Crystals that contain tellurium: density and volume per atom

For this exercise, 15 crystals that contain tellurium were calculated with MACE-MPA-0 in MACE, and the table gives their density and volume per atom. The mean atomic mass is taken from the formula, not computed in the calculations.

```json
[
  {"crystal": "BaHgTe2", "structure": "R-3m", "density (g/cm³)": 6.78, "mean atomic mass (u)": 148, "volume per atom (Å³)": 36.32},
  {"crystal": "Hg2TeSe", "structure": "R3m", "density (g/cm³)": 7.40, "mean atomic mass (u)": 152, "volume per atom (Å³)": 34.11},
  {"crystal": "MgZnHgTe3", "structure": "Imm2", "density (g/cm³)": 5.50, "mean atomic mass (u)": 112, "volume per atom (Å³)": 33.84},
  {"crystal": "Ge2Sb2Te3Se2", "structure": "Cm", "density (g/cm³)": 5.55, "mean atomic mass (u)": 103, "volume per atom (Å³)": 30.91},
  {"crystal": "Cu2SnTe3", "structure": "Imm2", "density (g/cm³)": 5.90, "mean atomic mass (u)": 105, "volume per atom (Å³)": 29.47},
  {"crystal": "Ge2SnTe3", "structure": "C2/m", "density (g/cm³)": 6.21, "mean atomic mass (u)": 108, "volume per atom (Å³)": 28.84},
  {"crystal": "ZnHgTeS", "structure": "P3m1", "density (g/cm³)": 6.23, "mean atomic mass (u)": 106, "volume per atom (Å³)": 28.38},
  {"crystal": "AlCuTe2", "structure": "P-4m2", "density (g/cm³)": 5.08, "mean atomic mass (u)": 86, "volume per atom (Å³)": 28.28},
  {"crystal": "ZnBeTe2", "structure": "R3m", "density (g/cm³)": 5.21, "mean atomic mass (u)": 82, "volume per atom (Å³)": 26.26},
  {"crystal": "Mg2Zn2TeSe2S", "structure": "P-42_1m", "density (g/cm³)": 3.98, "mean atomic mass (u)": 62, "volume per atom (Å³)": 25.95},
  {"crystal": "GaCuTe2", "structure": "R-3m", "density (g/cm³)": 6.96, "mean atomic mass (u)": 97, "volume per atom (Å³)": 23.16},
  {"crystal": "K2TeO3", "structure": "P-3", "density (g/cm³)": 3.32, "mean atomic mass (u)": 42, "volume per atom (Å³)": 21.13},
  {"crystal": "Fe2TeSe", "structure": "P-6m2", "density (g/cm³)": 7.59, "mean atomic mass (u)": 80, "volume per atom (Å³)": 17.40},
  {"crystal": "MoTe2O9", "structure": "P4/mmm", "density (g/cm³)": 4.87, "mean atomic mass (u)": 41, "volume per atom (Å³)": 14.08},
  {"crystal": "LaCrTeO6", "structure": "P312", "density (g/cm³)": 5.56, "mean atomic mass (u)": 46, "volume per atom (Å³)": 13.76}
]
```

Looking down the volume per atom column, the largest value belongs to BaHgTe2 (36.32 Å³) and the smallest to LaCrTeO6 (13.76 Å³). As a rule, the mean atomic mass and the volume per atom rise together here, although the rule need not hold for every pair.

A case that runs against it is Ge2SnTe3, whose mean atomic mass of 108 u exceeds the 103 u of Ge2Sb2Te3Se2, while its volume per atom of 28.84 Å³ is smaller than the value for Ge2Sb2Te3Se2, 30.91 Å³. Averaged over the 3 crystals that contain oxygen, the volume per atom is 16.32 Å³, against 28.58 Å³ for the remaining crystals.